**Density, mean nearest-neighbour distance and density of states near the Fermi level for a set of crystals that contain palladium**

The following table gathers 11 crystals that contain palladium, together with their density, mean nearest-neighbour distance and density of states near the Fermi level as calculated at the PBEsol level in VASP 6.6.1.

```json
[
  {"crystal": "Ni2Pd (P-3m1)", "density (g/cm³)": 10.33, "mean nearest-neighbour distance (Å)": 2.48, "DOS within 0.2 eV of the Fermi level (states/eV per atom)": 1.669},
  {"crystal": "LiPd2Sn (Heusler)", "density (g/cm³)": 9.19, "mean nearest-neighbour distance (Å)": 2.71, "DOS within 0.2 eV of the Fermi level (states/eV per atom)": 0.397},
  {"crystal": "V3ZnCu3Pd (P4mm)", "density (g/cm³)": 8.45, "mean nearest-neighbour distance (Å)": 2.56, "DOS within 0.2 eV of the Fermi level (states/eV per atom)": 0.661},
  {"crystal": "PdPt3Si2Ge2 (Pm)", "density (g/cm³)": 11.98, "mean nearest-neighbour distance (Å)": 2.44, "DOS within 0.2 eV of the Fermi level (states/eV per atom)": 0.255},
  {"crystal": "PdWMoSi3 (Amm2)", "density (g/cm³)": 9.34, "mean nearest-neighbour distance (Å)": 2.56, "DOS within 0.2 eV of the Fermi level (states/eV per atom)": 0.742},
  {"crystal": "LaInPd2 (P6_3/mmc)", "density (g/cm³)": 9.08, "mean nearest-neighbour distance (Å)": 2.83, "DOS within 0.2 eV of the Fermi level (states/eV per atom)": 0.526},
  {"crystal": "YPd2Si2 (I4/mmm)", "density (g/cm³)": 7.15, "mean nearest-neighbour distance (Å)": 2.53, "DOS within 0.2 eV of the Fermi level (states/eV per atom)": 0.499},
  {"crystal": "V2NiPdSi2 (R3m)", "density (g/cm³)": 6.15, "mean nearest-neighbour distance (Å)": 2.36, "DOS within 0.2 eV of the Fermi level (states/eV per atom)": 0.815},
  {"crystal": "Ti4Pd3Ir (P4/mmm)", "density (g/cm³)": 9.64, "mean nearest-neighbour distance (Å)": 2.69, "DOS within 0.2 eV of the Fermi level (states/eV per atom)": 1.305},
  {"crystal": "Pd3PtGe4 (Pm)", "density (g/cm³)": 10.49, "mean nearest-neighbour distance (Å)": 2.48, "DOS within 0.2 eV of the Fermi level (states/eV per atom)": 0.291},
  {"crystal": "Pd3Ir3Si2Ge (P-6)", "density (g/cm³)": 13.27, "mean nearest-neighbour distance (Å)": 2.44, "DOS within 0.2 eV of the Fermi level (states/eV per atom)": 0.670}
]
```

As for the density of states near the Fermi level, the two ends of the range are marked by Ni2Pd with 1.669 states/eV per atom and by PdPt3Si2Ge2 with 0.255 states/eV per atom. For this set of crystals, the density of states near the Fermi level neither rises nor falls in any recognisable way with the density. Although the density of Ni2Pd (10.33 g/cm³) is close to that of Pd3PtGe4 (10.49 g/cm³), the density of states near the Fermi level is 1.669 states/eV per atom for Ni2Pd and 0.291 states/eV per atom for Pd3PtGe4.